### Single layers that contain sulfur: in-plane Young's modulus and mean nearest-neighbour distance

To get a feel for how such data can be read, we start from a table of 9 single layers that contain sulfur. Their in-plane Young's modulus and mean nearest-neighbour distance were calculated with PBEsol in Quantum ESPRESSO.

```
crystal  in-plane Young's modulus (N/m)  mean nearest-neighbour distance (Å)
Tl2S                                 14                               2.8708
PbS                                  55                               2.6589
HfSeS                                74                               2.5772
SnS2                                 71                               2.5726
MoSeS                               124                               2.4337
TiS2                                 81                               2.4019
Ga2SeS                               77                               2.3947
MoS2                                134                               2.3898
PtS2                                 83                               2.3751
```

In most cases, the crystal with the larger mean nearest-neighbour distance of a pair is also the one whose in-plane Young's modulus is lower, so one property tends to fall as the other rises. The comparison of MoSeS with Ga2SeS goes against the trend. Although MoSeS has the larger mean nearest-neighbour distance of the two, 2.4337 Å rather than 2.3947 Å, its in-plane Young's modulus is higher: 124 N/m against 77 N/m.